The table lists 15 single layers that contain selenium. For each one it gives the electron affinity, band gap and ionisation energy. All values were calculated with PBEsol in GPAW with local orbitals.

| crystal | electron affinity (eV) | band gap (eV) | ionisation energy (eV) |
|---|---|---|---|
| As2Se3 | 4.218 | 0.76 | 5.0 |
| Ga3Te2Se | 3.324 | 1.64 | 5.0 |
| W2MoSe6 | 3.579 | 1.60 | 5.2 |
| SnBiSbSe4 | 4.796 | 0.53 | 5.3 |
| ZrSe2 | 5.230 | 0.21 | 5.4 |
| WSe2 | 3.375 | 1.70 | 5.1 |
| Sb2Se3 | 4.242 | 0.77 | 5.0 |
| HfSn3Se8 | 5.680 | 0.20 | 5.9 |
| Bi2Se3 | 4.298 | 1.14 | 5.4 |
| Bi5SbSe9 | 4.851 | 0.69 | 5.5 |
| Sn2TeSe | 3.531 | 0.54 | 4.1 |
| In2Se3 | 4.023 | 1.30 | 5.3 |
| InSb2Se4Br | 4.274 | 1.18 | 5.5 |
| Hf2TeSe3 | 4.970 | 0.00 | 5.0 |
| BiSbTeSe2 | 4.578 | 0.85 | 5.4 |

HfSn3Se8 has the largest electron affinity in the table, with 5.680 eV. Ga3Te2Se has the smallest electron affinity, with 3.324 eV. Compare the band gap and electron affinity columns. Mostly, where the band gap is larger, the electron affinity is smaller. Compare Bi2Se3 (band gap 1.14 eV, electron affinity 4.298 eV) with Sn2TeSe (band gap 0.54 eV, electron affinity 3.531 eV). Bi2Se3 has the larger band gap, yet the larger electron affinity.